### Table of lattice parameter a, formation energy and density of states near the Fermi level for crystals of space group I4/mmm that contain iridium

GPAW calculations at the r2SCAN level gave the lattice parameter a, formation energy and density of states near the Fermi level of the 6 crystals of space group I4/mmm that contain iridium listed here. The mean atomic mass is not a calculated result but follows from the formula.

<table>
<tr><th>crystal</th><th>a (Å)</th><th>mean atomic mass (u)</th><th>formation energy (eV/atom)</th><th>DOS within 0.2 eV of the Fermi level (states/eV per atom)</th></tr>
<tr><td>NiIr2Si6</td><td>3.9422</td><td>68</td><td>-0.48</td><td>0.3</td></tr>
<tr><td>V7Ir</td><td>4.2280</td><td>69</td><td>-0.30</td><td>0.9</td></tr>
<tr><td>Ba2IrO4</td><td>4.0129</td><td>76</td><td>-2.09</td><td>0.5</td></tr>
<tr><td>Al2Ir</td><td>3.2459</td><td>82</td><td>-0.76</td><td>0.3</td></tr>
<tr><td>BaIr2B2</td><td>3.9312</td><td>109</td><td>-0.59</td><td>0.2</td></tr>
<tr><td>IrRe3</td><td>3.8686</td><td>188</td><td>-0.09</td><td>0.7</td></tr>
</table>

Where the mean atomic mass is higher, the lattice parameter a is mostly smaller. V7Ir runs against this: its mean atomic mass is higher than that of NiIr2Si6 (69 u against 68 u), but its lattice parameter a is larger (4.2280 Å against 3.9422 Å). The largest lattice parameter a belongs to V7Ir, the smallest to Al2Ir.